The values below are calculated with EAM in LAMMPS and cover the mean nearest-neighbour distance and shear modulus of 8 crystals that contain aluminium.

```
crystal     structure  mean nearest-neighbour distance (Å)  shear modulus (GPa)
Al6Ag            C2/m                                2.848                26.17
AlAg3      Cu3Au type                                2.878                30.54
Ti3Al2Cu         P2/m                                2.781                32.32
Al14NiPt         Cmmm                                2.786                36.89
Al12CuPt3       Im-3m                                2.770                47.85
Al2CoPt2         Imm2                                2.656                54.86
AlCu3      Cu3Au type                                2.569                56.21
AlFe3Co4        Im-3m                                2.477                67.26
```

With 67.26 GPa, AlFe3Co4 tops the table in shear modulus, and Al6Ag comes last with 26.17 GPa. The shear modulus mostly decreases as the mean nearest-neighbour distance increases: a larger mean nearest-neighbour distance usually comes with a lower shear modulus. The tendency does not hold for AlAg3 and Al6Ag. With a mean nearest-neighbour distance of 2.878 Å, AlAg3 exceeds Al6Ag (2.848 Å) in this respect, but its shear modulus of 30.54 GPa is higher than that of Al6Ag, which is 26.17 GPa.